**Calculated transverse speed of sound and Young's modulus for a set of elemental crystals**

This screening covered 10 elemental crystals. Their transverse speed of sound and Young's modulus were computed with CHGNet 0.3.0 in the chgnet package and are collected in the table.

| crystal | structure | transverse speed of sound (km/s) | Young's modulus (GPa) |
|---|---|---|---|
| Ni | hcp | 2.96 | 213.20 |
| Ru | fcc | 1.91 | 125.11 |
| Co | hcp | 1.94 | 90.91 |
| Cu | fcc | 1.87 | 87.97 |
| Pd | fcc | 1.64 | 86.48 |
| Pt | R-3m | 1.10 | 71.63 |
| Fe | bcc | 1.79 | 71.28 |
| Al | hcp | 2.09 | 33.01 |
| Ti | fcc | 1.15 | 17.72 |
| Ac | fcc | 0.72 | 12.12 |

- Crystals with a higher transverse speed of sound tend to have a higher Young's modulus as well, though not without exceptions.
- Al goes against the trend when set beside Cu. Its transverse speed of sound is higher, 2.09 km/s against 1.87 km/s, while its Young's modulus is lower, 33.01 GPa against 87.97 GPa.
- The Young's modulus ranges from 12.12 GPa for Ac to 213.20 GPa for Ni.